Table of electron affinity, band gap and ionisation energy for films that contain phosphorus

Calculations with LDA in CP2K gave the electron affinity, band gap and ionisation energy of 8 films that contain phosphorus. These values are collected in the table. Before these calculations, the structures had been relaxed with PBE.

| crystal | crystal structure | film | electron affinity (eV) | band gap (eV) | ionisation energy (eV) |
|---|---|---|---|---|---|
| Ga5As4P(11-20) | R3m | 6.0 Å | 4.86 | 0.3 | 5.19 |
| In5AsP4(100) | I-4m2 | 6.4 Å | 4.74 | 0.5 | 5.29 |
| P2Te3(010) | Pnma | 5.8 Å | 4.65 | 0.3 | 4.97 |
| Al5SbAs3P(11-20) | R3m | 8.2 Å | 4.32 | 1.0 | 5.27 |
| Al2Ga2PN3(11-20) | P3m1 | 8.3 Å | 4.15 | 0.7 | 4.88 |
| AlIn2AsP2(11-20) | P3m1 | 8.3 Å | 4.14 | 1.3 | 5.44 |
| Al2In3As2P3(11-20) | R3m | 8.3 Å | 4.13 | 1.3 | 5.42 |
| Ga2In3As4P(100) | Imm2 | 4.2 Å | 4.06 | 1.1 | 5.20 |

The electron affinity is almost equal for Al2Ga2PN3(11-20) (4.15 eV) and Al2In3As2P3(11-20) (4.13 eV). The band gap is not: 0.7 eV for Al2Ga2PN3(11-20), 1.3 eV for Al2In3As2P3(11-20). The band gap tends to fall as the electron affinity rises. It is mostly smaller where the electron affinity is larger. AlIn2AsP2(11-20) and Ga2In3As4P(100) break the tendency. With 4.14 eV, the electron affinity of AlIn2AsP2(11-20) is larger than the 4.06 eV of Ga2In3As4P(100). Its band gap, 1.3 eV, is larger than the 1.1 eV of Ga2In3As4P(100). 4 crystals in the table contain aluminium. Their mean band gap is 1.1 eV. The others average 0.6 eV.